**Band gap, lattice parameter a and formation energy across a set of crystals of space group I-42m that contain selenium**

Listed below are band gap, lattice parameter a and formation energy of 10 crystals of space group I-42m that contain selenium. Every value was calculated with PBE using CP2K.

| crystal | band gap (eV) | a (Å) | formation energy (eV/atom) |
|---|---|---|---|
| Zr3HfSe8 | 0.5 | 6.59 | -1.10 |
| Zr2HfTiSe8 | 0.2 | 6.54 | -1.02 |
| ZrHf2TiSe8 | 0.3 | 6.50 | -1.01 |
| Mg4TeSe2S | 2.2 | 6.10 | -1.14 |
| MgZn3Se4 | 1.4 | 5.83 | -0.84 |
| ZrZnCu2Se4 | 0.7 | 5.80 | -0.66 |
| Cu2ZnSnSe4 | 0.0 | 5.79 | -0.40 |
| HfZnCu2Se4 | 0.9 | 5.77 | -0.65 |
| TiZnCu2Se4 | 0.4 | 5.70 | -0.61 |
| ZnCu2GeSe4 | 0.0 | 5.68 | -0.38 |

Zr3HfSe8 shows the largest lattice parameter a here (6.59 Å), ZnCu2GeSe4 the smallest (5.68 Å). On the whole, the crystals with a higher formation energy are those with a smaller lattice parameter a, with some exceptions. Zr2HfTiSe8 runs against this: its formation energy is higher than that of Mg4TeSe2S (-1.02 eV/atom against -1.14 eV/atom), yet its lattice parameter a, 6.54 Å, is larger than the 6.10 Å of Mg4TeSe2S. Replacing one element by the next heavier member of its group, as in TiZnCu2Se4 5.70 Å, ZrZnCu2Se4 5.80 Å, HfZnCu2Se4 5.77 Å, does not move the lattice parameter a steadily one way. The 6 crystals that contain zinc have a mean lattice parameter a of 5.76 Å, the others one of 6.43 Å.